Below are 15 crystals of three elements. Their volume per atom, minimum optical phonon frequency and maximum zone-centre phonon frequency without LO shift were calculated using PET-OMat-S+D3(BJ) as implemented in UPET.

```
crystal	structure	volume per atom (Å³)	min. optical phonon at Γ (cm⁻¹)	max. phonon at Γ, no LO shift (cm⁻¹)
InAuBr4	C2/m	29.5	-50	183
Ga2InSb3	P3m1	30.9	29	212
Si7SnC8	P3m1	10.9	73	920
HfSnCl8	P2	27.6	40	378
GaTlS2	P-6m2	24.5	20	321
Li2GeO3	Cmc2_1	10.6	148	775
PbTiO3	P4mm	12.9	95	667
MoSnS4	P-6m2	19.6	29	413
Sn5Se7S3	Cm	24.9	36	296
ZnSnAs2	I-42d	25.3	52	242
Al3Se2S	Cm	23.6	50	469
TiGeTe6	C2/m	28.2	23	294
InAlSb2	P-4m2	31.9	41	308
AlIn2As3	Imm2	26.4	50	342
Si5SnN8	Pm	11.3	101	1065
```

Of these crystals, InAlSb2 has the largest volume per atom, at 31.9 Å³, whilst Li2GeO3 has the smallest volume per atom, at 10.6 Å³. On the whole, the volume per atom is smaller where the maximum zone-centre phonon frequency without LO shift is higher. One exception is HfSnCl8, whose maximum zone-centre phonon frequency without LO shift of 378 cm⁻¹ is higher than the 296 cm⁻¹ of Sn5Se7S3, whilst its volume per atom, 27.6 Å³, is larger than 24.9 Å³. The mean volume per atom is 29.7 Å³ for the 4 crystals that contain indium and 19.9 Å³ for the others. A negative frequency in this table marks an imaginary phonon mode, and a structure with one is not stable in this form.